**Calculated band gaps for crystals that contain zirconium**

This table covers 16 crystals that contain zirconium. Their band gaps were calculated in Elk 10.4.9 at the AM05 level. Geometries were relaxed with PBE before the runs reported here. Mean atomic masses come from the chemical formulas, not from the calculations.

```
crystal                    mean atomic mass (u)  band gap (eV)
ZrSiO4 (F-43m)                               31           5.18
ZrHfO4 (P-4m2)                               56           4.21
SrZrO3 (cubic perovskite)                    45           3.26
ZrO2 (fluorite)                              41           3.25
BaSrZr2O6 (Fm-3m)                            50           3.16
ZrTiO4 (P-4m2)                               34           2.35
PbZrO3 (cubic perovskite)                    69           2.33
ZrPbSeO2 (P4mm)                              82           2.19
ZrS2 (P4_2/nmc)                              52           0.75
Zr2NiPtSn2 (R3m)                            112           0.67
ZrSe2 (P4_2/nmc)                             83           0.42
ZrHfN2 (P-6m2)                               74           0.00
ZrNbN2 (P4/mmm)                              53           0.00
ZrSnTe (P4/nmm)                             113           0.00
ZrHfNbN3 (P-3m1)                             67           0.00
ZrSiTe (P4/nmm)                              82           0.00
```

The band gap of ZrTiO4 is 2.35 eV and that of PbZrO3 is 2.33 eV, nearly equal, but the mean atomic masses differ clearly, 34 u versus 69 u. Crystals with a larger band gap tend to have a lower mean atomic mass.

Despite a band gap of 2.19 eV, larger than the 0.00 eV of ZrNbN2, ZrPbSeO2 has a mean atomic mass of 82 u, which is higher than the 53 u of ZrNbN2. Averaged over the 8 entries that contain oxygen, the band gap is 3.24 eV. For the rest it is 0.23 eV. Some of these crystals exist only on paper, and calculations like these cannot tell which ones can be made.